Here we look at 10 crystals of space group P2_1/m. For each one, AM05 calculations in SIESTA 5.4.2 gave the band gap, formation energy, density and lattice parameter a shown in the table.

| crystal | band gap (eV) | formation energy (eV/atom) | density (g/cm³) | a (Å) |
|---|---|---|---|---|
| RbPH2O4 | 5.31 | -1.8844 | 2.8 | 4.86 |
| CsPH2O4 | 5.42 | -1.9067 | 3.3 | 4.89 |
| Zr2TaNbN4 | 0.00 | -1.7244 | 9.6 | 5.30 |
| PdPtSiGe | 0.00 | -0.5786 | 10.8 | 5.64 |
| CoPtSiGe | 0.00 | -0.5586 | 10.7 | 5.27 |
| NiPtSiGe | 0.00 | -0.5232 | 10.5 | 5.32 |
| KBrO3 | 4.02 | -0.6305 | 2.9 | 4.61 |
| KIO3 | 2.77 | -0.8091 | 3.6 | 4.41 |
| KClO3 | 5.18 | -0.7656 | 2.3 | 4.73 |
| NiCu2Sn | 0.00 | -0.0441 | 9.4 | 4.59 |

- The formation energy ranges from -1.9067 eV/atom for CsPH2O4 up to -0.0441 eV/atom for NiCu2Sn.
- Compare the formation energy and band gap columns: a higher formation energy tends to go with a smaller band gap.
- Zr2TaNbN4 and KBrO3 break the rule: KBrO3 has a higher formation energy (-0.6305 eV/atom against -1.7244 eV/atom) and still a larger band gap (4.02 eV against 0.00 eV).
- Not every group series is steady: KClO3 -0.7656 eV/atom, KBrO3 -0.6305 eV/atom, KIO3 -0.8091 eV/atom. Here the formation energy neither rises nor falls all the way.

Band gaps calculated with AM05 are usually smaller than measured ones. Not all of these crystals may be possible to make, and calculations of this kind cannot decide that. Some exist only on paper.